# Crystals of space group C2 and their calculated minimum direct gaps

The following table holds calculated values. It gives the minimum direct gaps for 6 crystals of space group C2. The calculations used r2SCAN in GPAW. Unlike the other columns, the mean atomic mass does not come from the calculations. It is read off the formula.

```
crystal	minimum direct gap (eV)	mean atomic mass (u)
Ti2SnO6	4.21	34.5
ZnIn4CdSe8	1.42	90.6
Tl3Cu5O4	1.09	82.9
ZrSi3Ge2N8	2.43	30.9
ZnAl4CdSe8	2.73	65.5
ZnGa4CdSe8	1.95	77.7
```

The largest minimum direct gap belongs to Ti2SnO6. The smallest minimum direct gap belongs to Tl3Cu5O4. In most cases, the crystal with the larger minimum direct gap has the lower mean atomic mass. Ti2SnO6 and ZrSi3Ge2N8 go against this tendency. The minimum direct gap of Ti2SnO6 is larger, at 4.21 eV against 2.43 eV. Yet its mean atomic mass is higher, at 34.5 u against 30.9 u.